## Computed band gap, work function, surface energy and density of states near the Fermi level of selected films with (10-10) faces that contain oxygen

The table below lists the band gap, work function, surface energy and density of states near the Fermi level of 8 films with (10-10) faces that contain oxygen. All values were calculated with r2SCAN in the unnamed plane-wave code.

```
crystal,crystal structure,film,band gap (eV),work function (eV),surface energy (J/m²),DOS within 0.2 eV of the Fermi level (states/eV per atom)
Y2CO(10-10),R-3m,4.0 Å,0.00,3.2,1.858,0.4
ZrO(10-10),P-62m,7.6 Å,0.00,3.5,2.427,0.5
Ti2O(10-10),CdI2 type,10.3 Å,0.00,3.8,2.958,1.2
CoPdO2(10-10),R-3m,5.8 Å,0.00,5.1,2.391,0.5
Ta2NbO6(10-10),P-3m1,9.4 Å,0.00,4.2,0.688,0.3
CrAg2O2(10-10),P-3m1,5.0 Å,0.00,4.7,1.204,0.3
Mn2ZnO6(10-10),P-31m,12.4 Å,0.00,7.5,0.340,0.3
Ti6NO(10-10),P-31c,8.9 Å,0.00,3.2,2.154,0.7
```

- The surface energy ranges from 0.340 J/m² for Mn2ZnO6(10-10) to 2.958 J/m² for Ti2O(10-10).
- In most cases, a higher density of states near the Fermi level goes together with a higher surface energy.
- Ti6NO(10-10) is an exception to this trend: its density of states near the Fermi level is higher than that of ZrO(10-10) (0.7 states/eV per atom against 0.5 states/eV per atom), yet its surface energy is lower (2.154 J/m² against 2.427 J/m²).